# Computed minimum direct gap, density and effective hole mass for a set of crystals of space group R3m

The table lists the minimum direct gap, density and effective hole mass of 13 crystals of space group R3m, calculated with r2SCAN+rVV10 in the unnamed code. The mean atomic mass was not calculated but followed directly from the formula of each crystal.

```
crystal     minimum direct gap (eV)  density (g/cm³)  hole mass (mₑ)  mean atomic mass (u)
Lu3GaInN5                      2.01             10.5            0.66                  77.9
BiSbTe3                        0.49              7.0            0.13                 142.7
Hg2Pb2SeS3                     1.04              6.7            0.63                 123.8
MoTeS                          1.46              6.6            0.95                  85.2
ZnInAsTe                       0.66              5.6            0.40                  95.7
MgCd4Te5                       1.40              5.4            0.27                 111.2
As4Te3S3                       0.35              5.4            0.25                  77.9
In5As3P2                       0.42              5.3            0.08                  86.1
Al3GaInSb5                     0.49              4.8            0.15                  87.4
YSc3AlN5                       1.47              4.7            0.41                  32.1
Al3GaInAs5                     0.96              4.5            0.24                  64.0
Al3GaInP5                      1.74              3.3            0.36                  42.0
Sc2GeS4                        1.12              3.2            1.15                  41.5
```

In most cases, a larger effective hole mass was accompanied by a larger minimum direct gap. An exception was Sc2GeS4, whose effective hole mass of 1.15 mₑ exceeded the 0.36 mₑ of Al3GaInP5, while its minimum direct gap of 1.12 eV was smaller than the 1.74 eV of Al3GaInP5. Grouping the crystals showed that the 4 that contain arsenic had an average minimum direct gap of 0.60 eV, while the remaining ones had an average of 1.25 eV.